**Change in volume per atom and distance to the site's neighbours of point defects in crystals that contain antimony**

The table lists change in volume per atom and distance to the site's neighbours for 9 point defects in crystals that contain antimony, calculated with PBEsol in VASP.

```
crystal      crystal structure                      defect  change in volume (%)  mean distance to neighbours (Å)
Al5SbAs2P2                Imm2  Si-doped, cell of 30 atoms                 0.728                            2.417
Al3GaSb4                   R3m  Ge-doped, cell of 32 atoms                −1.430                            2.477
Ga2In2SbAs3                R3m  Mg-doped, cell of 32 atoms                −0.506                            2.563
SrAg4SbAs                  R3m  Si-doped, cell of 28 atoms                 0.025                            2.597
SrAl2InSb                 P3m1                      25% Sn                 0.149                            2.744
HfFe2MoSb2                 R3m  Zr-doped, cell of 24 atoms                 0.239                            2.828
Al3BiSbAs                 P3m1  Pb-doped, cell of 24 atoms                 2.766                            2.866
Mo3Sb7                   Im-3m  Sn-doped, cell of 40 atoms                 0.072                            2.946
Na3Sb                 P6_3/mmc  Mg-doped, cell of 24 atoms                −0.243                            3.336
```

The largest change in volume per atom is found for Pb-doped Al3BiSbAs and the smallest change in volume per atom for Ge-doped Al3GaSb4, at 2.766 % and −1.430 %. Across these crystals, the change in volume per atom gives no clear indication of the distance to the site's neighbours. Of the crystals listed, 4 contain arsenic. Their mean change in volume per atom is 0.753 %, compared with −0.243 % for the others.